**Crystals of three elements: formation energy and effective electron mass**

The table lists the formation energy and effective electron mass of 9 crystals of three elements. All values were calculated with LDA in Quantum ESPRESSO.

```
crystal         structure  formation energy (eV/atom)  electron mass (mₑ)
Mg4ZnO5              Immm                       -2.78                0.35
CdPbSe2              P3m1                       -0.36                0.32
Mg4HgO5              Immm                       -2.44                0.34
LiSbTe2              R-3m                       -0.45                0.15
ZrSiO4               Pmmn                       -3.02                0.41
Ga4InN5               R3m                       -0.65                0.13
MgZn2O3              P3m1                       -2.09                0.22
KNbO3                 R3m                       -2.90                0.52
YAlO3    cubic perovskite                       -3.63                0.44
```

In most cases a larger effective electron mass goes with a lower formation energy. This is a tendency, not a law. Compare CdPbSe2 and Ga4InN5. The effective electron mass of CdPbSe2 is larger: 0.32 mₑ against 0.13 mₑ. But its formation energy is higher: -0.36 eV/atom against -0.65 eV/atom. The effective electron mass ranges from 0.13 mₑ for Ga4InN5 to 0.52 mₑ for KNbO3.